Here are 13 films that contain tin. For each I give the work function, surface energy and mean nearest-neighbour distance as I calculated them at the PBE level with GPAW 26.7.0.

```
crystal            crystal structure    film  work function (eV)  surface energy (J/m²)  mean nearest-neighbour distance (Å)
TiSnTe4(110)                    Imma   5.7 Å                4.87                  0.145                                 2.72
Ga3Sn(010)                        Cm   7.8 Å                4.25                  0.219                                 2.61
CdSnTe2(11-20)                  R-3m   6.7 Å                4.57                  0.332                                 2.93
GaSn(10-10)                NiAs type  15.3 Å                4.09                  0.395                                 2.82
AuSn4(001)                      Ccce   6.7 Å                3.99                  0.414                                 2.74
PtSn2(111)                  fluorite  11.3 Å                4.13                  0.477                                 2.79
Li2MgGe2Sn(11-20)                R3m   6.8 Å                4.12                  0.569                                 2.71
CuSn(10-10)                NiAs type   7.3 Å                4.19                  0.768                                 2.58
Si2Ge2SnC(010)                    Cm   5.5 Å                4.44                  0.810                                 2.10
ZrSnTe(100)                   P4/nmm   8.2 Å                4.34                  0.835                                 2.94
ZrSn2(010)                      Fddd   7.3 Å                4.32                  0.999                                 2.97
ScTaPd2Sn2(11-20)                R3m   8.9 Å                4.20                  1.565                                 2.66
Si3SnC4(11-20)                  P3m1   4.8 Å                4.94                  2.199                                 1.86
```

Work function and mean nearest-neighbour distance don't seem to be connected here in any obvious way.